## Mean nearest-neighbour distance and Fermi velocity in a set of crystals that contain potassium

For this report, the mean nearest-neighbour distance and Fermi velocity of 10 crystals that contain potassium were calculated with PBEsol using SIESTA, and the results are collected in the following table. The mean atomic mass is included for comparison, and it is obtained from the chemical formula rather than from the calculations.

| crystal | structure | mean atomic mass (u) | mean nearest-neighbour distance (Å) | mean Fermi velocity (×10⁵ m/s) |
|---|---|---|---|---|
| KN2 | I4/mmm | 22 | 1.6850 | 3.306 |
| KO2 | I4/mmm | 24 | 1.7626 | 1.289 |
| KC2 | I4/mmm | 21 | 1.8404 | 1.002 |
| KGaSeO | Pmm2 | 51 | 2.2229 | 3.924 |
| KZn2Ga | F-43m | 60 | 2.9776 | 7.889 |
| KGaHg2 | F-43m | 128 | 3.1176 | 9.147 |
| KS | P6_3/mmc | 36 | 3.1243 | 0.743 |
| KS | NiAs type | 36 | 3.1397 | 2.936 |
| KS | rock salt | 36 | 3.1733 | 1.179 |
| KMg2Ga | F-43m | 39 | 3.2180 | 6.168 |

At 9.147 ×10⁵ m/s, the Fermi velocity of KGaHg2 is the highest in the table, whereas KS (P6_3/mmc) has the lowest Fermi velocity, with 0.743 ×10⁵ m/s. In most cases, the crystals with a higher mean atomic mass are also the ones whose Fermi velocity is higher, so the two properties tend to rise together. An example that breaks the trend is KS (P6_3/mmc), whose mean atomic mass of 36 u is higher than the 22 u of KN2, but whose Fermi velocity of 0.743 ×10⁵ m/s is lower than the 3.306 ×10⁵ m/s of KN2. Among the 4 crystals that contain gallium, the Fermi velocity averages 6.782 ×10⁵ m/s, whereas the other crystals average 1.742 ×10⁵ m/s.